Crystals of space group P4/mbm that contain tin: calculated density, lattice parameter a, band gap and formation energy

Using VASP with PBEsol, we calculated the density, lattice parameter a, band gap and formation energy of 10 crystals of space group P4/mbm that contain tin, and the results are collected in the table.

| crystal | density (g/cm³) | a (Å) | band gap (eV) | formation energy (eV/atom) |
|---|---|---|---|---|
| Sr2TiSnO6 | 5.8 | 5.5817 | 2.0 | -2.81 |
| Sr2HfSnO6 | 7.1 | 5.7042 | 3.0 | -2.93 |
| Pr2Ge2Sn | 7.7 | 7.3879 | 0.0 | -0.75 |
| Lu2Pd2Sn | 11.1 | 7.5214 | 0.0 | -0.92 |
| Sr2ZrSnO6 | 5.9 | 5.7247 | 3.0 | -2.88 |
| Sc2Ni2Sn | 6.6 | 7.0078 | 0.0 | -0.65 |
| Sr2RuSnO6 | 6.5 | 5.5242 | 0.0 | -2.11 |
| Pr2Au2Sn | 10.8 | 7.9632 | 0.0 | -0.76 |
| Pr2SnPb2 | 9.1 | 8.0482 | 0.0 | -0.44 |
| SrSnO3 | 6.3 | 5.6729 | 1.7 | -2.34 |

Values of lattice parameter a range from 5.5242 Å for Sr2RuSnO6 up to 8.0482 Å for Pr2SnPb2. In general, a higher density goes with a larger lattice parameter a in this table.

Consider Lu2Pd2Sn and Pr2SnPb2. Although the density of Lu2Pd2Sn is higher (11.1 g/cm³ against 9.1 g/cm³), its lattice parameter a is smaller: 7.5214 Å against 8.0482 Å. The comparison of Sr2RuSnO6 with Sr2ZrSnO6 runs against the tendency too: density is 6.5 g/cm³ for Sr2RuSnO6 and 5.9 g/cm³ for Sr2ZrSnO6, so Sr2RuSnO6 has the higher density, but lattice parameter a is 5.5242 Å for Sr2RuSnO6 and 5.7247 Å for Sr2ZrSnO6, which makes it smaller for Sr2RuSnO6. For Sr2TiSnO6 5.5817 Å, Sr2ZrSnO6 5.7247 Å, Sr2HfSnO6 5.7042 Å, where one element moves down its group, the lattice parameter a does not move consistently one way. Similar density need not mean similar lattice parameter a: Sc2Ni2Sn (6.6 g/cm³, 7.0078 Å) and Sr2RuSnO6 (6.5 g/cm³, 5.5242 Å) show this. Averaged over the 5 crystals that contain oxygen, the lattice parameter a is 5.6415 Å. For the rest, it is 7.5857 Å.